This table collects calculated lattice parameter b and maximum atomic spin moment for 6 crystals of space group Pmma that contain gallium. The calculations were carried out in VASP 6.6.1 with PBE. The column for mean atomic mass follows from the formula alone and did not need any calculation.

```
crystal,b (Å),mean atomic mass (u),max. spin moment of an atom (μB)
LaCrGa4,4.18,78.30,2.2
MnGaNi3Si,4.01,54.80,2.8
CaGa4Fe,3.99,62.47,0.8
Ga5Fe7Si2B,2.75,53.77,1.7
Ga2FeCo2,3.94,62.63,2.5
LaGa4Co,4.09,79.46,0.0
```

The data suggest that the mean atomic mass tends to increase with the lattice parameter b, even if not every crystal follows this. MnGaNi3Si goes against this. Its lattice parameter b is larger than that of Ga2FeCo2 (4.01 Å against 3.94 Å), yet its mean atomic mass is lower (54.80 u against 62.63 u). The 3 crystals that contain iron have a mean lattice parameter b of 3.56 Å, whereas the others have a mean of 4.09 Å.